Calculated values of maximum shift of a host atom and outward shift of the neighbours across point defects in crystals that contain silicon

For 17 point defects in crystals that contain silicon, the maximum shift of a host atom and outward shift of the neighbours were calculated with PBE using GPAW 26.7.0, and the results are collected in the table below.

```
crystal   crystal structure                                                defect  max. shift of a host atom (Å)  mean outward shift of neighbours (Å)
CaSi2                P4_332                   Ca-on-Si antisite, cell of 24 atoms                          0.779                                 0.239
Si5Ge                  P3m1           Si vacancy (site 9 of 10), cell of 47 atoms                          0.841                                 0.185
NiSi2              fluorite                   Si-on-Ni antisite, cell of 24 atoms                          0.076                                 0.076
Si3Ge3C2               P3m1            Si vacancy (site 1 of 3), cell of 31 atoms                          0.325                                 0.049
Si8Ge3Sn               P3m1     Ge-on-Si antisite (site 3 of 8), cell of 36 atoms                          0.045                                 0.044
SiGe2Sn                  Cm     Ge-on-Si antisite (site 3 of 3), cell of 24 atoms                          0.049                                 0.043
Si5Ge6Sn                 Pm     Ge-on-Si antisite (site 4 of 5), cell of 24 atoms                          0.045                                 0.040
Si5SnC6                P3m1             C vacancy (site 6 of 6), cell of 35 atoms                          0.179                                -0.025
W3Si4Ge2               Fmm2   W vacancy (next to 2 Ge and 8 Si), cell of 26 atoms                          0.117                                -0.025
RhSi                  P2_13                          Rh vacancy, cell of 31 atoms                          0.161                                -0.030
W3MoSi8                Pmmm             W vacancy (site 1 of 2), cell of 23 atoms                          0.076                                -0.060
WSi2                 P6_222                           W vacancy, cell of 26 atoms                          0.125                                -0.060
SiGe5N8                  Pm             N vacancy (site 4 of 8), cell of 27 atoms                          0.124                                -0.102
SiGe3                P6_3mc                          Si vacancy, cell of 31 atoms                          0.484                                -0.130
Si2Ge                    Cm  Ge vacancy (next to 2 Ge and 2 Si), cell of 23 atoms                          0.308                                -0.189
Si3Ge7                  R3m            Ge vacancy (site 5 of 7), cell of 39 atoms                          0.433                                -0.243
SiGe                   P3m1           Ge vacancy (next to 4 Ge), cell of 53 atoms                          0.335                                -0.252
```

In this table, the maximum shift of a host atom and the outward shift of the neighbours show no clear relationship. The outward shift of the neighbours ranges from -0.252 Å for the Ge vacancy in SiGe to 0.239 Å for the Ca-on-Si antisite in CaSi2.